# Calculated formation energy, density and volume per atom of crystals of two elements

Each row of the table is one of 12 crystals of two elements, with its formation energy, density and volume per atom as obtained from PBEsol calculations in the unnamed code.

| crystal | formation energy (eV/atom) | density (g/cm³) | volume per atom (Å³) |
|---|---|---|---|
| Ta5B6 (Cmmm) | −0.848 | 13.907 | 10.525 |
| CoRh (Amm2) | 0.079 | 11.091 | 12.115 |
| Hf5N4 (R-3m) | −1.673 | 13.861 | 12.626 |
| TaN (zinc blende) | −0.787 | 12.361 | 13.095 |
| Ta6V7 (R-3m) | −0.075 | 12.073 | 15.259 |
| NbW7 (Pm-3) | 0.131 | 17.707 | 16.174 |
| Al5Ir (I4/mcm) | −0.443 | 5.494 | 16.478 |
| ThCo2 (I4/mmm) | 0.139 | 11.581 | 16.724 |
| MgTi (CsCl type) | 0.288 | 3.261 | 18.372 |
| RuAs4 (P-1) | −0.191 | 7.112 | 18.715 |
| SiGe7 (Pmm2) | 0.005 | 4.968 | 22.417 |
| La3Pb7 (Cmmm) | −0.544 | 10.505 | 29.513 |

Looking at the volume per atom column, La3Pb7 comes out on top with 29.513 Å³ and Ta5B6 at the bottom with 10.525 Å³. In this table, a higher density mostly goes along with a smaller volume per atom.

CoRh and NbW7 are one counterexample. The density of NbW7 (17.707 g/cm³) is higher than that of CoRh (11.091 g/cm³), but the volume per atom of NbW7 (16.174 Å³) is larger than that of CoRh (12.115 Å³). Although NbW7 has the larger volume per atom, it is the denser of the two, because its atoms are heavier on average: 172.5 u against 80.9 u for CoRh. Density is the mean atomic mass divided by the volume per atom, so this difference in mass accounts for the result. La3Pb7 and MgTi also depart from the tendency: the density is higher for La3Pb7 (10.505 g/cm³) than for MgTi (3.261 g/cm³), whereas the volume per atom is larger for La3Pb7 (29.513 Å³) than for MgTi (18.372 Å³). Density depends on the mean atomic mass and the volume per atom, and for La3Pb7 the first of these decides the outcome. Its atoms weigh 186.7 u on average, compared with 36.1 u for MgTi, which makes La3Pb7 the denser crystal despite its larger volume per atom. Among the crystals, 3 contain tantalum. Their mean volume per atom is 12.960 Å³, compared with 18.126 Å³ for the remaining ones.